Crystals that contain cobalt: Debye temperature, shear modulus, density of states near the Fermi level and density

This table covers 9 crystals that contain cobalt. Its columns hold the Debye temperature, shear modulus, density of states near the Fermi level and density, which we obtain from BEEF-vdW calculations in VASP.

| crystal | structure | elastic Debye temperature (K) | shear modulus (GPa) | DOS within 0.2 eV of the Fermi level (states/eV per atom) | density (g/cm³) |
|---|---|---|---|---|---|
| Al4Co2AgRu | I4/mmm | 497 | 85.9 | 0.4 | 6.80 |
| Al4Co2RhRu | I4/mmm | 579 | 117.9 | 0.3 | 7.04 |
| In2Co | P4/mmm | 283 | 42.7 | 0.7 | 7.89 |
| GaFeCo2 | Heusler | 464 | 86.5 | 0.3 | 8.58 |
| Fe2CoGe | F-43m | 442 | 78.2 | 0.6 | 8.60 |
| InFeCo2 | Heusler | 369 | 61.7 | 0.4 | 8.86 |
| Fe2CoSn | F-43m | 362 | 59.3 | 0.8 | 8.87 |
| Fe2CoPb | F-43m | 258 | 38.1 | 0.9 | 10.80 |
| FeCo2Pb | Heusler | 270 | 42.1 | 1.0 | 10.87 |

On the whole, the crystals with the higher Debye temperature also have the higher shear modulus. The tendency fails for Al4Co2AgRu against GaFeCo2: the Debye temperature of Al4Co2AgRu is higher (497 K versus 464 K), and still its shear modulus is lower (85.9 GPa versus 86.5 GPa).